Listed below are 12 oxygen vacancies together with their maximum gap near the Fermi level and defect formation energy, as obtained from calculations with r2SCAN in VASP.

```json
[
  {"crystal": "Ta2O5", "crystal structure": "Cm", "defect": "O vacancy (site 8 of 11), cell of 41 atoms", "max. gap near the Fermi level (eV)": 1.759, "defect formation energy (eV)": 5.328},
  {"crystal": "Si2GeSnO8", "crystal structure": "Immm", "defect": "O vacancy (next to 1 Ge, 1 Si and 1 Sn), cell of 35 atoms", "max. gap near the Fermi level (eV)": 2.716, "defect formation energy (eV)": 4.477},
  {"crystal": "Os3Sn15O14", "crystal structure": "Cm", "defect": "O vacancy (site 6 of 10), cell of 31 atoms", "max. gap near the Fermi level (eV)": 1.703, "defect formation energy (eV)": 3.851},
  {"crystal": "CdO", "crystal structure": "P4_2/mnm", "defect": "O vacancy, cell of 31 atoms", "max. gap near the Fermi level (eV)": 1.262, "defect formation energy (eV)": 2.582},
  {"crystal": "Ga3InO6", "crystal structure": "Cm", "defect": "O vacancy (site 2 of 6), cell of 29 atoms", "max. gap near the Fermi level (eV)": 2.612, "defect formation energy (eV)": 4.445},
  {"crystal": "MgZn2O3", "crystal structure": "Pmm2", "defect": "O vacancy (site 2 of 4), cell of 23 atoms", "max. gap near the Fermi level (eV)": 1.925, "defect formation energy (eV)": 4.676},
  {"crystal": "AlGa2InO6", "crystal structure": "R3", "defect": "O vacancy (site 1 of 2), cell of 39 atoms", "max. gap near the Fermi level (eV)": 2.586, "defect formation energy (eV)": 4.561},
  {"crystal": "Mg2ZnCdO4", "crystal structure": "Pmm2", "defect": "O vacancy (site 1 of 4), cell of 31 atoms", "max. gap near the Fermi level (eV)": 1.994, "defect formation energy (eV)": 5.098},
  {"crystal": "YAlO3", "crystal structure": "Pnma", "defect": "O vacancy (4-fold site), cell of 39 atoms", "max. gap near the Fermi level (eV)": 2.987, "defect formation energy (eV)": 7.173},
  {"crystal": "YTaO4", "crystal structure": "I-4m2", "defect": "O vacancy (next to 2 Ta), cell of 29 atoms", "max. gap near the Fermi level (eV)": 3.084, "defect formation energy (eV)": 6.651},
  {"crystal": "WMoO6", "crystal structure": "Pc", "defect": "O vacancy (site 1 of 6), cell of 31 atoms", "max. gap near the Fermi level (eV)": 1.333, "defect formation energy (eV)": 4.373},
  {"crystal": "Al2Ga2GeO8", "crystal structure": "C2/m", "defect": "O vacancy (next to 2 Al and 1 Ge), cell of 38 atoms", "max. gap near the Fermi level (eV)": 2.776, "defect formation energy (eV)": 5.703}
]
```

The maximum gap near the Fermi level and the defect formation energy show a broad tendency to go together. Crystals with a larger maximum gap near the Fermi level mostly also have a higher defect formation energy. A counterexample is provided by the O vacancy in Si2GeSnO8 and the O vacancy in Ta2O5. The former has the larger maximum gap near the Fermi level, 2.716 eV as opposed to 1.759 eV, but the lower defect formation energy, 4.477 eV as opposed to 5.328 eV. Averaged over the 3 crystals that contain aluminium, the maximum gap near the Fermi level is 2.783 eV. The average for the other crystals is 2.043 eV. Among the entries, the O vacancy in YTaO4 has the largest maximum gap near the Fermi level, at 3.084 eV, and the O vacancy in CdO has the smallest maximum gap near the Fermi level, at 1.262 eV. The defects are neutral, and their energies are for atoms exchanged with the pure elements.